Density of states near the Fermi level, degree of spin polarisation near the Fermi level and net spin moment per atom of crystals of space group P3m1 that contain sulfur

For 10 crystals of space group P3m1 that contain sulfur, the density of states near the Fermi level, degree of spin polarisation near the Fermi level and net spin moment per atom were calculated with PBE in CP2K 2026.2, and the table gathers the results. Before these calculations, the crystal structures were relaxed with rev-vdW-DF2.

| crystal | DOS within 0.2 eV of the Fermi level (states/eV per atom) | degree of spin polarisation (%) | net moment per atom (μB) |
|---|---|---|---|
| VSbS3 | 0.24 | 99.41 | 0.40 |
| Ti2VSe4S2 | 0.34 | 33.51 | 0.11 |
| VWSe2S2 | 0.23 | 43.09 | 0.14 |
| Re2SeS3 | 0.77 | 16.97 | 0.06 |
| CrSbS3 | 0.43 | 98.44 | 0.60 |
| Ti2CrSe4S2 | 0.40 | 41.31 | 0.25 |
| V2TeSeS2 | 0.36 | 45.14 | 0.28 |
| VMoSe3S | 0.16 | 27.91 | 0.15 |
| ReMoSeS3 | 0.48 | 22.97 | 0.09 |
| ReSnS4 | 0.41 | 76.91 | 0.14 |

A larger net spin moment per atom generally goes with a higher degree of spin polarisation near the Fermi level here, although individual crystals may not follow it. Ti2CrSe4S2 and ReSnS4 do not fit the pattern. The net spin moment per atom of Ti2CrSe4S2, 0.25 μB, is larger than that of ReSnS4, 0.14 μB, but its degree of spin polarisation near the Fermi level is lower: 41.31 % versus 76.91 %.

Re2SeS3 has the smallest net spin moment per atom in the set, 0.06 μB, while that of CrSbS3 is the largest, at 0.60 μB. Averaged over the 7 crystals that contain selenium, the net spin moment per atom comes to 0.15 μB. For the others it is 0.38 μB.